Maximum gap near the Fermi level, maximum atomic spin moment and change in volume per atom across point defects in crystals that contain tin

The table lists maximum gap near the Fermi level, maximum atomic spin moment and change in volume per atom for 8 point defects in crystals that contain tin, all computed with r2SCAN in the unnamed code.

```
crystal	crystal structure	defect	max. gap near the Fermi level (eV)	max. spin moment of an atom (μB)	change in volume (%)
SrSnO3	Imma	Fe-doped, cell of 30 atoms	0.735	3.425	-2.106
KSn2Cl5	I4/mcm	25% In	1.666	0.270	-0.434
Al4SnO8	C2/m	8.33% Pb	2.073	0.147	5.118
Cd2SnO4	Pbam	Ag-doped, cell of 28 atoms	0.529	0.421	0.104
SnS2	Fd-3m	6.25% Cu	0.567	0.299	-1.350
Sr2SnO4	Cmce	P-doped, cell of 28 atoms	1.376	0.397	5.848
Ge2SnO6	C2/c	Ga-doped, cell of 36 atoms	3.175	0.245	-0.861
SnO2	rutile	6.25% P	0.708	0.525	6.133
```

At 3.425 μB, the maximum atomic spin moment of Fe-doped SrSnO3 is the largest here. The maximum atomic spin moment of Al4SnO8 with 8.33% Pb, 0.147 μB, is the smallest. Where the maximum gap near the Fermi level is larger, the maximum atomic spin moment is mostly smaller. Fe-doped SrSnO3 breaks the pattern relative to Ag-doped Cd2SnO4, with a larger maximum gap near the Fermi level (0.735 eV vs 0.529 eV) but a larger maximum atomic spin moment (3.425 μB vs 0.421 μB).